# Computed formation energy and volume per atom of selected crystals that contain lead

The following table summarises formation energy and volume per atom for 8 crystals that contain lead. The values were computed in SIESTA at the LDA level. The mean atomic mass is not a result of the calculations but follows from the formula. Whether each of these crystals can actually be made is not established by such calculations, and some exist only on paper.

```
crystal      structure  formation energy (eV/atom)  volume per atom (Å³)  mean atomic mass (u)
PbSe2             Pbcn                      -0.268                 29.81                 121.7
PbBi6Se10         R-3m                      -0.440                 27.90                 132.4
Ge3Sn2Pb4C3       P3m1                       0.880                 22.65                 110.0
GePb2C2            R3m                       0.858                 18.18                 102.2
Sr2SnPbO6         Pmm2                      -2.320                 14.30                  59.7
BaZrNbPbO6        P4mm                      -3.107                 13.65                  62.5
ZrNb2Pb3O9          Pm                      -2.536                 13.34                  69.5
HfRu2PbO6       P4/mmm                      -1.618                 11.32                  68.4
```

At the ends of the range of the volume per atom stand PbSe2 (29.81 Å³) and HfRu2PbO6 (11.32 Å³). A general tendency is seen: as the volume per atom becomes larger, the mean atomic mass mostly becomes higher too. An exception is seen for Sr2SnPbO6 and ZrNb2Pb3O9: Sr2SnPbO6 has the larger volume per atom of the two (14.30 Å³ against 13.34 Å³), yet its mean atomic mass is lower (59.7 u against 69.5 u). Averaged over the 4 crystals that contain oxygen, the volume per atom is 13.15 Å³. For the remaining crystals the average is 24.63 Å³.